The table lists 13 crystals with the Heusler structure with their lattice parameter a and Debye temperature. Every value comes from my LDA calculations in Quantum ESPRESSO.

```
crystal   a (Å)  elastic Debye temperature (K)
Mg2AgSb  6.8498                          245.0
LiIn2Ir  6.3653                          267.9
LiIn2Rh  6.3395                          298.9
TaInNi2  6.0356                          314.5
Sc2ZnCd  6.7004                          328.9
HfAlCu2  6.0671                          336.2
ScGaNi2  5.8881                          394.4
ScAlCu2  6.0481                          432.9
AlRu2Mo  6.0175                          445.8
TiAlCu2  5.8891                          457.5
Al2CoCu  5.7121                          502.3
LiAl2Ru  5.9239                          508.9
LiCo2Ge  5.4572                          570.7
```

Where the lattice parameter a is larger, the Debye temperature is mostly lower. One case that goes against this is Sc2ZnCd and LiIn2Rh: Sc2ZnCd has the larger lattice parameter a of the two (6.7004 Å against 6.3395 Å), yet its Debye temperature of 328.9 K is higher than the 298.9 K of LiIn2Rh.